## Formation energy and density in a set of crystals that contain oxygen

For 10 crystals that contain oxygen, the table lists the formation energy and density as computed with LAK. I ran all calculations in VASP.

```
crystal	formation energy (eV/atom)	density (g/cm³)
Li4GeO4 (Cmcm)	-2.1992	3.113
YScH6O6 (P-6)	-2.0883	3.400
SrLiZrNbO6 (F-43m)	-3.1804	4.607
SiGeO4 (P-42_1m)	-2.3338	5.243
LaScAl2O6 (R32)	-3.5234	5.294
RuO2 (rutile)	-1.3587	6.798
Sr2HfPbO6 (Fm-3m)	-2.8145	7.387
BaSrHf2O6 (P4/mmm)	-3.7515	7.808
TiSnPb2O6 (R3m)	-2.2074	8.424
ScPb2BiO6 (Amm2)	-1.8611	8.428
```

I find no clear relation between the formation energy and the density in this set. Although the formation energy of Li4GeO4 (-2.1992 eV/atom) is close to that of TiSnPb2O6 (-2.2074 eV/atom), their densities differ markedly, at 3.113 g/cm³ and 8.424 g/cm³. Averaged over the 3 crystals that contain lead, the density is 8.080 g/cm³. The remaining crystals average 5.180 g/cm³. Of all entries, ScPb2BiO6 has the highest density (8.428 g/cm³) and Li4GeO4 the lowest (3.113 g/cm³).